**Computed densities for a set of crystals of three elements**

The following table holds the densities of 10 crystals of three elements. The values come from calculations in SIESTA with LDA. Unlike the other columns, the mean atomic mass comes directly from the formula.

\begin{tabular}{lrrr}
\hline
crystal & structure & mean atomic mass (u) & density (g/cm³) \\
\hline
TiCoMo & Ima2 & 67.58 & 8.38 \\
Al2SbF & P-6m2 & 48.68 & 4.29 \\
HgCdTe2 & I-42d & 142.05 & 7.04 \\
YScN2 & R-3m & 40.47 & 5.39 \\
TiVC2 & P4/mmm & 30.71 & 5.58 \\
Ti2CuRu & P2\_1/m & 65.09 & 7.75 \\
Hf3Ti5Si8 & Pmm2 & 62.47 & 6.86 \\
NaLiO & half-Heusler & 15.31 & 2.32 \\
SrTiO3 & P4/mbm & 36.70 & 5.29 \\
TaMoS4 & Pmmn & 67.52 & 6.42 \\
\hline
\end{tabular}

As a tendency, the crystals with the higher mean atomic masses also have the higher densities. Compared with TiVC2, Al2SbF has a higher mean atomic mass (48.68 u against 30.71 u) but a density that is lower (4.29 g/cm³ against 5.58 g/cm³). This pair runs against the tendency. Density equals mean atomic mass over volume per atom. For Al2SbF the volume per atom is 18.8 Å³, for TiVC2 it is 9.1 Å³. The extra room taken by the atoms of Al2SbF makes it less dense than TiVC2 despite their greater mass. The densities here are probably slightly too high, since LDA usually gives volumes slightly smaller than measured.